This table summarises the density and volume per atom of 11 crystals of two elements. The values are not measured but were calculated with WC in SIESTA. Unlike the other quantities, the mean atomic mass is not calculated but derived from the chemical formula.

```
crystal,structure,density (g/cm³),mean atomic mass (u),volume per atom (Å³)
AgW3,Cu3Au type,17.336,164.8,15.79
NbW3,Cmmm,16.483,161.1,16.23
PtRu4,I4/mmm,14.320,119.9,13.90
RhRu5,P-3m1,12.451,101.4,13.52
Ru5Mo,P-3m1,12.040,100.2,13.82
MgAg3,Cu3Au type,8.371,87.0,17.25
Fe3Ni,Fm-3m,8.342,56.6,11.26
AlAg,Pbcm,6.819,67.4,16.42
Al2Cu,CdI2 type,4.537,39.2,14.34
Al2O3,C2/m,3.581,20.4,9.46
Si3Ge,P3m1,3.100,39.2,21.01
```

Within this set, the highest density belongs to AgW3 (17.336 g/cm³), while the lowest density is found for Si3Ge (3.100 g/cm³). A higher density is, for the most part, accompanied by a higher mean atomic mass.

Fe3Ni departs from this trend. Its density is higher than that of AlAg (8.342 g/cm³ against 6.819 g/cm³), yet its mean atomic mass is lower (56.6 u against 67.4 u). It may appear surprising that AlAg is less dense than Fe3Ni while having heavier atoms. The explanation lies in the volume per atom, which is 16.42 Å³ for AlAg and 11.26 Å³ for Fe3Ni. As density is mass over volume per atom, this difference fully accounts for the result. Separating out the 3 crystals that contain aluminium gives a mean density of 4.979 g/cm³ for this group and 11.555 g/cm³ for the others.